The table below lists the change in volume per atom, distance to the site's neighbours and maximum gap near the Fermi level of 8 point defects in crystals that contain yttrium, all calculated with r2SCAN in VASP 6.6.1.

\begin{tabular}{lrrrrr}
\hline
crystal & crystal structure & defect & change in volume (\%) & mean distance to neighbours (Å) & max. gap near the Fermi level (eV) \\
\hline
YSc2In2N5 & R3m & 5\% Si & 3.83 & 2.4988 & 0.30 \\
YSc2N3 & P2/m & S-doped, cell of 24 atoms & 3.84 & 2.4958 & 0.37 \\
Y3Sc2InN6 & P2/m & Ca-doped, cell of 24 atoms & 2.10 & 2.4785 & 1.18 \\
Y3Sc4N7 & C2/m & 14.3\% O & -0.93 & 2.3774 & 0.67 \\
Y2Sc5N7 & R-3m & 14.3\% O & -0.68 & 2.3693 & 0.51 \\
YSc5N6 & Pmmm & Ti-doped, cell of 24 atoms & -1.91 & 2.1760 & 0.27 \\
YN & rock salt & 6.25\% Zr & -1.56 & 2.3303 & 0.54 \\
Cs2NaYF6 & Fm-3m & Zr-doped, cell of 40 atoms & -0.63 & 2.1336 & 7.36 \\
\hline
\end{tabular}

The distance to the site's neighbours and the change in volume per atom broadly rise together: a larger distance to the site's neighbours usually comes with a larger change in volume per atom. A counterexample is Y3Sc4N7 with 14.3% O, whose distance to the site's neighbours (2.3774 Å) is larger than that of Zr-doped Cs2NaYF6 (2.1336 Å) but whose change in volume per atom (-0.93 %) is smaller than the value for Zr-doped Cs2NaYF6 (-0.63 %). At one end of the range sits YSc2In2N5 with 5% Si, whose distance to the site's neighbours is 2.4988 Å, and at the other end sits Zr-doped Cs2NaYF6, with 2.1336 Å.